### Crystals of space group P4/mmm: calculated density, volume per atom and formation energy

We calculated the density, volume per atom and formation energy of 11 crystals of space group P4/mmm at the PBE level with CP2K. The values are listed in the table below. The mean atomic mass is fixed by the chemical formula and is therefore not a result of the calculations.

| crystal | density (g/cm³) | volume per atom (Å³) | formation energy (eV/atom) | mean atomic mass (u) |
|---|---|---|---|---|
| Mg4SiGe | 2.457 | 22.299 | -0.15 | 33 |
| K2ICl | 2.482 | 40.239 | -1.80 | 60 |
| LiSbS2 | 3.886 | 20.596 | -0.63 | 48 |
| TaNbCN | 11.406 | 10.914 | -0.84 | 75 |
| ZrVC2 | 6.150 | 11.217 | -0.50 | 42 |
| Nb3Co12Mo | 9.408 | 11.935 | -0.08 | 68 |
| Re3MoO12 | 6.522 | 13.471 | -1.77 | 53 |
| Ba3ZrSn2O9 | 6.473 | 15.130 | -2.47 | 59 |
| Na4BN2Cl | 1.281 | 26.937 | -0.68 | 21 |
| ScTaSn2O6 | 6.876 | 13.508 | -2.27 | 56 |
| Cs2LaTa2O8 | 6.349 | 17.998 | -2.57 | 69 |

Across the table, the volume per atom is largest for K2ICl (40.239 Å³) and smallest for TaNbCN (10.914 Å³). On the whole, the density tends to be lower where the volume per atom is larger.

The trend does not hold for ScTaSn2O6 and ZrVC2. The volume per atom is larger for ScTaSn2O6 (13.508 Å³) than for ZrVC2 (11.217 Å³), but the density of ScTaSn2O6, 6.876 g/cm³, is higher than the 6.150 g/cm³ of ZrVC2. The mean atomic mass is 56 u for ScTaSn2O6 and 42 u for ZrVC2. This difference outweighs the larger volume per atom of ScTaSn2O6, which is why ScTaSn2O6 is the denser crystal, density being the ratio of mean atomic mass to volume per atom.